# Exercise: Young's modulus, mean nearest-neighbour distance and Poisson's ratio for a set of crystals that contain iodine

Consider the following 10 crystals that contain iodine. Their Young's modulus, mean nearest-neighbour distance and Poisson's ratio were calculated using UPET at the PET-OMAD-S level, and the results are given in the table.

```
crystal    structure  Young's modulus (GPa)  mean nearest-neighbour distance (Å)  Poisson's ratio
La3SiI5          P-1                     14                               2.9907           0.3046
Rb4I3Br        Pm-3m                     13                               3.5981           0.2852
KLi3I4         Pm-3m                     25                               3.1521           0.2672
Na4HI3         Pm-3m                     25                               3.1164           0.2564
Cs4IBr3        Im-3m                     21                               3.7370           0.2547
Cs4I3Br        Im-3m                     20                               3.8495           0.2480
K4H3I          Pm-3m                     24                               3.1668           0.2437
Ca6As2PI3       C2/m                     49                               2.9609           0.2352
SrIF          P4/nmm                     35                               2.7837           0.2286
RbIO3            R3m                     43                               2.1126           0.2088
```

Crystals with a higher Young's modulus tend, on the whole, to have a smaller mean nearest-neighbour distance. Compare K4H3I with La3SiI5. The Young's modulus of K4H3I is higher (24 GPa against 14 GPa), while its mean nearest-neighbour distance is larger (3.1668 Å against 2.9907 Å).